Values of elastic constant C12 and maximum zone-centre phonon frequency without LO shift were calculated for 15 crystals that contain gold using PET-OMat-S in UPET and are tabulated here. The column for mean atomic mass is derived from the formula of each crystal and involves no calculation.

| crystal | C12 (GPa) | mean atomic mass (u) | max. phonon at Γ, no LO shift (cm⁻¹) |
|---|---|---|---|
| LiAu2 (P6/mmm) | 113.00 | 134 | 168.76 |
| Co3Au5 (P4mm) | 112.22 | 145 | 232.56 |
| HfGaAu (half-Heusler) | 100.31 | 148 | 167.29 |
| ScGaAu (P6_3mc) | 94.97 | 104 | 241.62 |
| Au5Bi (R32) | 93.08 | 199 | 125.24 |
| LiGaCuAu (F-43m) | 85.68 | 84 | 367.89 |
| LiMgAuPd (F-43m) | 84.89 | 84 | 342.85 |
| AgAu2Bi (P-6m2) | 76.69 | 178 | 152.65 |
| InNiAuSn (P3m1) | 75.03 | 122 | 214.00 |
| CuAgAu3Sn3 (P3m1) | 70.84 | 140 | 204.15 |
| Li3Au5 (P3m1) | 70.71 | 126 | 393.79 |
| InAgAu2Sb (P3m1) | 62.68 | 148 | 116.03 |
| CuAuSn2 (P3m1) | 60.72 | 124 | 218.77 |
| In2Au2Bi (P3m1) | 47.49 | 167 | 126.61 |
| GaIn2AuSb4 (R3m) | 31.05 | 123 | 194.37 |

There is an inverse tendency: where the mean atomic mass is higher, the maximum zone-centre phonon frequency without LO shift is usually lower. Compare Co3Au5 and GaIn2AuSb4: the mean atomic mass is 145 u for Co3Au5 and 123 u for GaIn2AuSb4, so Co3Au5 has the higher mean atomic mass. Its maximum zone-centre phonon frequency without LO shift is nevertheless higher, at 232.56 cm⁻¹ against 194.37 cm⁻¹. The comparison of Li3Au5 with ScGaAu gives another exception. Although Li3Au5 has a higher mean atomic mass (126 u versus 104 u), its maximum zone-centre phonon frequency without LO shift is higher: 393.79 cm⁻¹ against 241.62 cm⁻¹ for ScGaAu. The maximum zone-centre phonon frequency without LO shift ranges from 116.03 cm⁻¹ for InAgAu2Sb to 393.79 cm⁻¹ for Li3Au5.

These calculations do not establish that every crystal listed can be made. Some are known only on paper.